For 8 crystals of four elements, the table gives the density, formation energy and mean nearest-neighbour distance as obtained from SevenNet-0 calculations carried out with SevenNet 0.13.0. No calculation enters the mean atomic mass. It follows from the formula of each crystal.

```
crystal            density (g/cm³)  formation energy (eV/atom)  mean atomic mass (u)  mean nearest-neighbour distance (Å)
Sc2Ta2AgAu (Cm)             10.619                      -0.215                   126                               2.9349
K2TaNbS6 (Fm-3m)             3.969                      -0.942                    54                               2.6157
ZrHf2CN2 (I4mm)             11.090                      -1.536                    81                               2.2740
HfTiMo2N4 (Pmm2)             9.374                      -0.957                    59                               2.1738
Ba2NaReO6 (Fm-3m)            6.457                      -2.320                    58                               2.1596
ScGaInN3 (I4mm)              6.182                      -0.547                    45                               2.1277
ZnAlGaO4 (Imma)              5.219                      -2.227                    32                               1.9559
HfSi3PbO9 (P-6c2)            5.162                      -2.788                    44                               1.7431
```

The mean nearest-neighbour distance ranges from 1.7431 Å for HfSi3PbO9 to 2.9349 Å for Sc2Ta2AgAu. There is a general tendency in the table for the mean nearest-neighbour distance to be larger when the mean atomic mass is higher. HfTiMo2N4 and K2TaNbS6 show that the rule can fail. The mean atomic mass is higher for HfTiMo2N4 (59 u) than for K2TaNbS6 (54 u), whereas the mean nearest-neighbour distance is smaller for HfTiMo2N4 (2.1738 Å) than for K2TaNbS6 (2.6157 Å).